# Calculated formation energy, volume per atom and density of crystals that contain fluorine

For 7 crystals that contain fluorine, the table gives the formation energy, volume per atom and density as obtained from PET-MAD-S 1.6 calculations carried out with UPET.

| crystal | formation energy (eV/atom) | volume per atom (Å³) | density (g/cm³) |
|---|---|---|---|
| NaAgF2 (P3m1) | -2.0643 | 13.363 | 5.246 |
| Ca3CdF8 (Cmmm) | -3.8317 | 13.368 | 3.981 |
| LuAgPF (R3m) | -1.7210 | 16.515 | 8.366 |
| NbSbF (R3m) | -1.1790 | 19.776 | 6.540 |
| Na2F (CdI2 type) | -1.8522 | 19.805 | 1.816 |
| Hg2AsF (R3m) | -0.4526 | 25.002 | 8.221 |
| BiTeF (P6_3mc) | -1.2262 | 28.067 | 7.012 |

There is a general tendency in the table for the formation energy to be higher when the volume per atom is larger. The trend does not hold for Ca3CdF8 and NaAgF2. With 13.368 Å³, Ca3CdF8 has the larger volume per atom (against 13.363 Å³ for NaAgF2), but its formation energy is lower: -3.8317 eV/atom against -2.0643 eV/atom.